For 10 crystals that contain selenium, effective hole mass, formation energy and band gap were calculated with PBE, using VASP. The results are collected below.

<table>
<tr><th>crystal</th><th>structure</th><th>hole mass (mₑ)</th><th>formation energy (eV/atom)</th><th>band gap (eV)</th></tr>
<tr><td>Li3PSe2S2</td><td>P-42m</td><td>1.884</td><td>−0.8509</td><td>1.90</td></tr>
<tr><td>Cs6ZnSe4</td><td>P6_3mc</td><td>1.728</td><td>−1.0571</td><td>1.46</td></tr>
<tr><td>Na2Li2SeS3</td><td>P3m1</td><td>1.420</td><td>−0.8487</td><td>0.89</td></tr>
<tr><td>SnPSe3</td><td>P2_1/c</td><td>0.844</td><td>−0.2520</td><td>1.29</td></tr>
<tr><td>Ga4Tl4Te6SeS</td><td>Amm2</td><td>0.551</td><td>−0.4112</td><td>0.58</td></tr>
<tr><td>Ba2Sr2TeSe3</td><td>P4/mmm</td><td>0.434</td><td>−1.9576</td><td>1.96</td></tr>
<tr><td>Cd6SeS5</td><td>P3m1</td><td>0.358</td><td>−0.6277</td><td>0.69</td></tr>
<tr><td>Zn2Cd3SeS4</td><td>R3m</td><td>0.358</td><td>−0.6506</td><td>0.63</td></tr>
<tr><td>Cd3TeSeS</td><td>Cc</td><td>0.165</td><td>−0.5557</td><td>0.54</td></tr>
<tr><td>MgZn3Cd2Hg2Se8</td><td>Cm</td><td>0.130</td><td>−0.6122</td><td>0.42</td></tr>
</table>

Li3PSe2S2 and MgZn3Cd2Hg2Se8 mark the two ends of the range in effective hole mass, with 1.884 mₑ and 0.130 mₑ. Most crystals with a larger band gap also have a larger effective hole mass, with some exceptions. The trend does not always hold. Ba2Sr2TeSe3 has a larger band gap than Na2Li2SeS3 (1.96 eV against 0.89 eV), yet its effective hole mass is smaller: 0.434 mₑ compared with 1.420 mₑ. A mean effective hole mass of 0.253 mₑ holds for the 4 crystals that contain cadmium. The rest average 1.143 mₑ.